## Computed density of states near the Fermi level and maximum atomic spin moment of selected films with (100) faces

This table reports calculated density of states near the Fermi level and maximum atomic spin moment for 10 films with (100) faces. The calculations used r2SCAN in the unnamed plane-wave code.

\begin{tabular}{lrrrr}
\hline
crystal & crystal structure & film & DOS within 0.2 eV of the Fermi level (states/eV per atom) & max. spin moment of an atom (μB) \\
\hline
HfCoNiSi2(100) & I-4m2 & 5.6 Å & 0.62 & 1.264 \\
Al4Co3Ni2Ru3(100) & P2/m & 6.1 Å & 0.74 & 1.727 \\
Y5Mn5Al3Ga2(100) & – & 10 Å, Ga at the surface & 0.76 & 3.824 \\
Zr3MnCo2B3C3(100) & – & 10 Å, Mn at the surface & 0.42 & 3.492 \\
TiAl2Cu3(100) & – & 11 Å, Ti at the surface & 0.39 & 1.337 \\
Y5Mn5Al3As2(100) & – & 10 Å, As at the surface & 0.63 & 3.950 \\
Zn2CdRu(100) & – & 7 Å, Cd at the surface & 0.37 & 0.960 \\
MnGa2Ni4Re(100) & – & 8 Å, Re at the surface & 0.67 & 3.579 \\
Al4Co2Cu3(100) & – & 9 Å, Co at the surface & 0.38 & 1.280 \\
Zr2TiVSi4(100) & – & 8 Å, V at the surface & 0.49 & 1.891 \\
\hline
\end{tabular}

Among the entries, the largest maximum atomic spin moment belongs to Y5Mn5Al3As2(100), at 3.950 μB, and the smallest to Zn2CdRu(100), at 0.960 μB. A higher density of states near the Fermi level generally goes with a larger maximum atomic spin moment in this set.

HfCoNiSi2(100) and Zr3MnCo2B3C3(100) run counter to this trend. The density of states near the Fermi level is 0.62 states/eV per atom for HfCoNiSi2(100) and 0.42 states/eV per atom for Zr3MnCo2B3C3(100), whereas the maximum atomic spin moment is 1.264 μB and 3.492 μB, so that the maximum atomic spin moment of HfCoNiSi2(100) is smaller despite its higher density of states near the Fermi level. Al4Co3Ni2Ru3(100) and Y5Mn5Al3As2(100) do not follow the tendency either. The density of states near the Fermi level of Al4Co3Ni2Ru3(100) (0.74 states/eV per atom) is higher than that of Y5Mn5Al3As2(100) (0.63 states/eV per atom), and the maximum atomic spin moment of Al4Co3Ni2Ru3(100) (1.727 μB) is nevertheless smaller than that of Y5Mn5Al3As2(100) (3.950 μB).